We consider 9 crystals that contain sulfur. Their band gap and effective hole mass, given in the table, are results of optB88-vdW calculations carried out in CP2K. It should be mentioned that the crystal structures had been relaxed with PBEsol before these values were calculated.

| crystal | band gap (eV) | hole mass (mₑ) |
|---|---|---|
| Li4TiS4 (I-42m) | 2.401 | 1.80 |
| MgCd3Se3S (R3m) | 0.869 | 0.27 |
| BiSbS3 (C2) | 0.778 | 0.63 |
| ZrSnS4 (Imma) | 0.319 | 0.65 |
| Mg3Cd5SeS7 (P3m1) | 1.170 | 0.45 |
| Li6HS2Br (C2) | 3.431 | 1.38 |
| TiAg4S4 (I-42m) | 1.323 | 1.28 |
| MgAg2SiS4 (P1) | 1.248 | 0.64 |
| TiCu4S4 (I-42m) | 1.438 | 1.45 |

The band gap ranges from 0.319 eV for ZrSnS4 to 3.431 eV for Li6HS2Br. In most cases, the crystals whose effective hole mass is larger are also those whose band gap is larger. One exception is ZrSnS4. Its effective hole mass of 0.65 mₑ exceeds the 0.45 mₑ of Mg3Cd5SeS7, while its band gap, at 0.319 eV, is smaller than that of Mg3Cd5SeS7, at 1.170 eV.